We calculated the minimum direct gaps of 10 crystals that contain molybdenum with LDA, using VASP, and collected the results in the table. The structures used here come from an earlier relaxation with PBE+D3(BJ), a different method. You can get the mean atomic mass from the formula alone, without any calculation of the crystal.

| crystal | structure | minimum direct gap (eV) | mean atomic mass (u) |
|---|---|---|---|
| MoS2 | R3m | 1.78 | 53.36 |
| WMoSe2S2 | Pm | 1.38 | 83.64 |
| MoS2 | P6_3/mmc | 1.71 | 53.36 |
| MoO3 | Ama2 | 3.15 | 35.99 |
| W3MoSe12 | P4 | 0.32 | 99.70 |
| MoSe2 | P6_3/mmc | 1.46 | 84.63 |
| Mo2Se3S | P-3m1 | 0.91 | 76.81 |
| Mo2SeS3 | Pmm2 | 1.16 | 61.18 |
| MoSeS | P3m1 | 0.88 | 68.99 |
| WMoSe4 | Pmma | 1.02 | 99.28 |

Start with the extremes: the minimum direct gap is largest for MoO3, at 3.15 eV, and smallest for W3MoSe12, at 0.32 eV. Where the minimum direct gap is larger, the mean atomic mass is usually lower. Not every pair follows this. For MoSe2 and MoSeS the minimum direct gap is 1.46 eV and 0.88 eV, and the mean atomic mass is 84.63 u and 68.99 u, so MoSe2 has the larger minimum direct gap but the higher mean atomic mass. Mean minimum direct gap: 1.02 eV for the 7 crystals that contain selenium, 2.21 eV for all others.